## Calculated density, mean nearest-neighbour distance and formation energy of crystals that contain tantalum

We ran SevenNet-0 calculations in SevenNet for 10 crystals that contain tantalum. The table shows the resulting density, mean nearest-neighbour distance and formation energy.

| crystal | structure | density (g/cm³) | mean nearest-neighbour distance (Å) | formation energy (eV/atom) |
|---|---|---|---|---|
| ZrTaC2 | R-3m | 10.16 | 2.277 | −0.8106 |
| TaCo2Rh | P4/mmm | 12.71 | 2.634 | −0.3165 |
| TaRhRu2 | P4/mmm | 13.57 | 2.754 | −0.3343 |
| TaPb2BiO6 | P4/mmm | 9.53 | 2.246 | −1.5555 |
| TaW2Mo | Pmmm | 16.19 | 2.774 | −0.1981 |
| NaLi3Ta4O12 | R32 | 7.08 | 2.018 | −2.7120 |
| TaNb2C3 | C2/m | 9.82 | 2.236 | −0.4748 |
| Ta2O5 | C2/c | 8.43 | 1.908 | −2.8740 |
| Ta2NbC3 | I4/mmm | 12.00 | 2.237 | −0.6072 |
| TaPd | P4/nmm | 14.23 | 2.721 | −0.3772 |

- Of all crystals here, TaW2Mo has the highest formation energy (−0.1981 eV/atom) and Ta2O5 the lowest formation energy (−2.8740 eV/atom).
- In most cases, the crystal with the higher formation energy also has the higher density.
- TaCo2Rh is an exception. Its formation energy is higher than that of TaPd (−0.3165 eV/atom against −0.3772 eV/atom), but its density is lower (12.71 g/cm³ against 14.23 g/cm³).